Density of states near the Fermi level and formation energy calculated for crystals of space group Pmc2_1

Using VASP with PBE, we computed the density of states near the Fermi level and formation energy of 6 crystals of space group Pmc2_1, and the table reports the results. Unlike the other columns, the mean atomic mass is fixed by the formula and was not calculated.

<table>
<tr><th>crystal</th><th>mean atomic mass (u)</th><th>DOS within 0.2 eV of the Fermi level (states/eV per atom)</th><th>formation energy (eV/atom)</th></tr>
<tr><td>NiPdSi2</td><td>55.32</td><td>0.3</td><td>-0.508</td></tr>
<tr><td>CoPdSi2</td><td>55.38</td><td>0.3</td><td>-0.549</td></tr>
<tr><td>TiWSi2</td><td>71.97</td><td>0.7</td><td>-0.369</td></tr>
<tr><td>VWSi2</td><td>72.74</td><td>0.6</td><td>-0.227</td></tr>
<tr><td>ZrWSi2</td><td>82.81</td><td>0.7</td><td>-0.358</td></tr>
<tr><td>HfWSi2</td><td>104.62</td><td>0.6</td><td>-0.317</td></tr>
</table>

The formation energy and the mean atomic mass broadly rise together: a higher formation energy usually goes with a higher mean atomic mass. An example that departs from the trend is NiPdSi2. Its formation energy of -0.508 eV/atom lies above the -0.549 eV/atom of CoPdSi2, yet its mean atomic mass is lower: 55.32 u against 55.38 u. The formation energy rises steadily through the series TiWSi2 -0.369 eV/atom, ZrWSi2 -0.358 eV/atom, HfWSi2 -0.317 eV/atom, in which one element moves down its group. The highest formation energy in the table belongs to VWSi2 (-0.227 eV/atom), and the lowest to CoPdSi2 (-0.549 eV/atom).